This table collects calculated density of states near the Fermi level and volume per atom for 13 crystals of space group Cmmm, obtained with PBEsol as implemented in VASP 6.6.1.

```
crystal,DOS within 0.2 eV of the Fermi level (states/eV per atom),volume per atom (Å³)
Mn2Ni2N,0.769,10.198
TiNbO4,0.573,11.016
NiCu3,0.514,11.043
Zr2AlInN4,0.261,11.482
Al4Co2PtRu,0.364,12.461
Al4CoPtIr2,0.373,13.119
Al4CoCuPt2,0.414,13.267
MnZn3,0.631,13.339
Ti2GeO,0.360,14.042
HfNb2Si3,0.494,15.922
Zr2VW3,1.042,16.705
ZrSn2O,0.379,19.596
LaSn2,0.513,27.772
```

- Among these crystals, the largest volume per atom belongs to LaSn2, at 27.772 Å³, and the smallest to Mn2Ni2N, at 10.198 Å³.
- Between density of states near the Fermi level and volume per atom, the table shows no evident trend.
- NiCu3 and LaSn2 have nearly the same density of states near the Fermi level (0.514 states/eV per atom and 0.513 states/eV per atom) but clearly different values of volume per atom (11.043 Å³ and 27.772 Å³).